## Ionisation energy and minimum direct gap in a set of films with (010) faces

For 10 films with (010) faces, I computed the ionisation energy and minimum direct gap with the unnamed plane-wave code at the HSE03 level, and the results are collected in the following table. The structures used here had previously been relaxed with PBEsol.

| crystal | crystal structure | film | ionisation energy (eV) | minimum direct gap (eV) |
|---|---|---|---|---|
| SiGeO4(010) | Cmmm | 6.1 Å | 9.1 | 4.09 |
| AlInP2(010) | Pmc2_1 | 13.8 Å | 5.7 | 2.32 |
| Y2ScInN4(010) | C2/m | 6.7 Å | 4.0 | 1.60 |
| SnO2(010) | Pbca | 4.8 Å | 9.3 | 3.73 |
| Ta2O5(010) | Cmmm | 13.0 Å | 6.5 | 3.16 |
| Y2Hf2O7(010) | C2/m | 9.4 Å | 6.6 | 4.89 |
| NbVO5(010) | Cm | 7.4 Å | 7.9 | 3.18 |
| Pb5Te2Se2S(010) | R3m | 8.8 Å | 4.9 | 1.47 |
| Sc2TiSiO7(010) | Cm | 8.7 Å | 7.3 | 5.44 |
| ZnCdO2(010) | Pmn2_1 | 18.3 Å | 6.1 | 0.67 |

Crystals with a larger minimum direct gap mostly have a higher ionisation energy as well. Compared with SnO2(010), Sc2TiSiO7(010) has a larger minimum direct gap, 5.44 eV against 3.73 eV. Its ionisation energy, however, is lower: 7.3 eV for Sc2TiSiO7(010) and 9.3 eV for SnO2(010).

Averaged over the 7 crystals that contain oxygen, the ionisation energy is 7.5 eV. For the rest of the table, the mean is 4.9 eV. The ionisation energy ranges from 4.0 eV for Y2ScInN4(010) to 9.3 eV for SnO2(010).